Below are 11 point defects in crystals that contain germanium, each with its change in volume per atom and distance to the site's neighbours as calculated with PBE+D3 in CP2K.

| crystal | crystal structure | defect | change in volume (%) | mean distance to neighbours (Å) |
|---|---|---|---|---|
| Ge3N4 | I-43d | S-doped, cell of 28 atoms | 5.632 | 2.264 |
| Si3Ge3N8 | R3 | S-doped, cell of 28 atoms | 5.081 | 2.210 |
| MgGePb2N4 | I-4 | Ag-doped, cell of 32 atoms | 1.147 | 2.265 |
| Ge2SnN4 | Imma | C-doped, cell of 28 atoms | 0.894 | 2.093 |
| SrGePbO4 | P2_12_12_1 | N-doped, cell of 28 atoms | 0.285 | 1.862 |
| Ge | P6_3/mmc | 3.12% Ga, −3% biaxial strain in the (0001) plane | 0.090 | 2.426 |
| GePb3C2 | P3m1 | 25% B | −0.253 | 2.385 |
| Ge2SnPb | Pmm2 | 12.5% In | −0.497 | 2.806 |
| Si4Ge3Sn2C3 | P3m1 | In-doped, cell of 36 atoms | −0.577 | 2.290 |
| Ge2Se3S | P3m1 | P-doped, cell of 24 atoms | −1.134 | 2.445 |
| Ba2Ge | Pnma | 12.5% Sr | −1.810 | 3.307 |

The change in volume per atom ranges from −1.810 % for Ba2Ge with 12.5% Sr up to 5.632 % for S-doped Ge3N4. Crystals with a larger change in volume per atom mostly have a smaller distance to the site's neighbours. S-doped Ge3N4 and N-doped SrGePbO4 go against this. S-doped Ge3N4 has the larger change in volume per atom, 5.632 % to 0.285 %, while its distance to the site's neighbours of 2.264 Å is larger than the 1.862 Å of N-doped SrGePbO4. Of the crystals here, 4 contain nitrogen. The change in volume per atom averages 3.188 % among them and −0.557 % among the rest.